I ran MACE-MPA-0 calculations in MACE for 7 crystals that contain manganese and collected their bulk modulus, density and shear modulus in the table below. The mean atomic mass in the table is not a calculated result. It follows directly from the chemical formula.

| crystal | bulk modulus (GPa) | mean atomic mass (u) | density (g/cm³) | shear modulus (GPa) |
|---|---|---|---|---|
| NaLiMn2O4 (P2/m) | 104.2 | 25.5 | 3.96 | 60 |
| NbMnSi2 (P2_1) | 148.1 | 51.0 | 5.88 | 71 |
| MnCo (CsCl type) | 179.6 | 56.9 | 7.96 | 105 |
| MnCoSb4 (P2/m) | 56.9 | 100.2 | 7.83 | 45 |
| MnFePt2 (Pmmm) | 193.1 | 125.2 | 14.41 | 71 |
| MnFeNiPdPt4 (Amm2) | 213.7 | 132.0 | 15.08 | 87 |
| ScMnAu4 (C2/m) | 121.1 | 148.0 | 13.60 | 45 |

The data show a positive link between bulk modulus and shear modulus, although some crystals may not follow it. I find that MnFePt2 and MnCo break the tendency. MnFePt2 has the higher bulk modulus (193.1 GPa to 179.6 GPa), while its shear modulus, 71 GPa, is lower than that of MnCo, 105 GPa. Of all entries, MnFeNiPdPt4 shows the highest bulk modulus (213.7 GPa), while MnCoSb4 shows the lowest bulk modulus (56.9 GPa).